This table collects the minimum direct gap and mean nearest-neighbour distance of 9 crystals of three elements. Each value was calculated in VASP 6.6.1 with rev-vdW-DF2.

| crystal | structure | minimum direct gap (eV) | mean nearest-neighbour distance (Å) |
|---|---|---|---|
| SrGeS2 | Pmc2_1 | 1.0 | 2.53 |
| B3AsN2 | Cm | 1.4 | 1.57 |
| ZnPbS2 | Cm | 1.7 | 2.43 |
| HfSn2Se6 | P-3m1 | 0.8 | 2.72 |
| GaB2N3 | C2/m | 2.4 | 1.50 |
| Ge2Bi2Se5 | P-3m1 | 0.3 | 2.85 |
| W2Se3S | P-6m2 | 0.7 | 2.51 |
| Sc3InN4 | Pmmm | 0.7 | 2.25 |
| HfTiO4 | I4_1md | 2.5 | 1.98 |

Of all entries, Ge2Bi2Se5 shows the largest mean nearest-neighbour distance and GaB2N3 the smallest, with values of 2.85 Å and 1.50 Å. For most pairs of crystals, the one with the larger minimum direct gap has the smaller mean nearest-neighbour distance. SrGeS2 and Sc3InN4 run against this tendency. SrGeS2 has the larger minimum direct gap of the two (1.0 eV and 0.7 eV), while its mean nearest-neighbour distance is larger (2.53 Å and 2.25 Å).